For 10 crystals that contain oxygen, the table gives the transverse speed of sound, density, mean nearest-neighbour distance and shear modulus. These are calculated values, obtained with PET-OMat-S in UPET 0.3.1.

| crystal | transverse speed of sound (km/s) | density (g/cm³) | mean nearest-neighbour distance (Å) | shear modulus (GPa) |
|---|---|---|---|---|
| BeWO4 (F-43m) | 2.90 | 3.431 | 1.656 | 29 |
| ZrWO4 (Pc) | 3.47 | 7.934 | 2.107 | 95 |
| Ba2LaAl3O9 (P-3m1) | 3.50 | 5.927 | 2.110 | 73 |
| NaMnO2 (C2/m) | 3.94 | 4.025 | 2.071 | 62 |
| Mg2SnO4 (Pbam) | 3.71 | 4.756 | 2.056 | 65 |
| InCo2CuO4 (C2/m) | 3.09 | 6.788 | 1.960 | 65 |
| IrRuW2O8 (Cmm2) | 3.15 | 9.498 | 1.989 | 94 |
| VWO5 (Pmm2) | 3.54 | 5.596 | 1.854 | 70 |
| La4AlFe3O12 (Im-3m) | 3.81 | 6.554 | 2.097 | 95 |
| TiCo2SnO6 (R3) | 3.24 | 5.650 | 1.991 | 59 |

- As a rule, the shear modulus is higher where the density is higher, with some exceptions.
- The trend does not hold for InCo2CuO4 and Ba2LaAl3O9. With 6.788 g/cm³ against 5.927 g/cm³, InCo2CuO4 has the higher density, and still its shear modulus, at 65 GPa, is lower than that of Ba2LaAl3O9, at 73 GPa.
- A second exception is TiCo2SnO6 against Mg2SnO4: TiCo2SnO6 has the higher density (5.650 g/cm³ against 4.756 g/cm³), yet its shear modulus of 59 GPa is lower than the 65 GPa of Mg2SnO4.